Calculated band gaps for crystals of space group Imm2

LDA calculations in CP2K 2026.2 supply the band gaps for the 10 crystals of space group Imm2 of this table. Structural relaxation preceded these calculations and used r2SCAN. The column of mean atomic mass is taken from the formula of each crystal.

| crystal | band gap (eV) | mean atomic mass (u) |
|---|---|---|
| Al3CoNi | 0.0 | 40 |
| Al2Ga3N5 | 2.5 | 33 |
| Si4Ge5Sn | 0.3 | 59 |
| GaSbTeS2 | 0.0 | 77 |
| MgZn4O5 | 1.0 | 37 |
| Al2Ga3As5 | 0.8 | 64 |
| Al2Ga3Sb5 | 0.4 | 87 |
| SiGe | 0.0 | 50 |
| Al2Ga3P5 | 1.5 | 42 |
| Si5GeC4 | 0.0 | 26 |

The series Al2Ga3N5 2.5 eV, Al2Ga3P5 1.5 eV, Al2Ga3As5 0.8 eV, Al2Ga3Sb5 0.4 eV changes a single element down its group, and the band gap decreases throughout. No clear link between the band gap and the mean atomic mass appears in these data. For the 3 crystals that contain germanium, the mean band gap comes to 0.1 eV. For the others it comes to 0.9 eV.

The band gaps from LDA are usually smaller than those found by measurement.